The table lists the distance to the site's neighbours, change in volume per atom and density of states near the Fermi level of 12 point defects in crystals that contain ruthenium, all calculated with r2SCAN in VASP.

| crystal | crystal structure | defect | mean distance to neighbours (Å) | change in volume (%) | DOS within 0.4 eV of the Fermi level (states/eV per atom) |
|---|---|---|---|---|---|
| ScRu2 | P6_3/mmc | 8.33% Ti | 3.0262 | -0.597 | 0.96 |
| Zr3Ru2WSi3 | Amm2 | 16.7% Hf | 2.8675 | -0.465 | 0.34 |
| Ta2NbRu9 | Cmmm | 11.1% Pt | 2.7645 | 0.568 | 0.93 |
| Ru6WMo | P-6m2 | 5.56% Ag | 2.7572 | 0.765 | 0.86 |
| Al4CuRu | P4/mmm | 3.12% Zn | 2.7551 | -0.114 | 0.34 |
| Ir5Ru3 | Amm2 | 8.33% Cu | 2.7087 | -0.333 | 0.96 |
| TiRu | CsCl type | 6.25% Zn | 2.6900 | -0.467 | 0.25 |
| HfRuP | P-62m | As-doped, cell of 27 atoms | 2.6770 | 0.911 | 0.46 |
| ZrRuP | Pnma | 12.5% As | 2.6676 | 1.022 | 0.52 |
| Al2RhRu | P4/mmm | 25% Au | 2.6653 | 1.780 | 0.20 |
| RuO2 | rutile | 12.5% Bi | 2.1539 | 4.823 | 0.57 |
| Ru2B3 | P6_3/mmc | 16.7% C | 1.6385 | 0.788 | 0.45 |

The table shows a tendency for the distance to the site's neighbours to drop as the change in volume per atom rises. Compare Ta2NbRu9 with 11.1% Pt and TiRu with 6.25% Zn: the change in volume per atom is 0.568 % for Ta2NbRu9 with 11.1% Pt and -0.467 % for TiRu with 6.25% Zn, while the distance to the site's neighbours is 2.7645 Å and 2.6900 Å. Against the tendency, the distance to the site's neighbours of Ta2NbRu9 with 11.1% Pt is larger. At the top of the distance to the site's neighbours range stands ScRu2 with 8.33% Ti with 3.0262 Å. At the bottom stands Ru2B3 with 16.7% C with 1.6385 Å.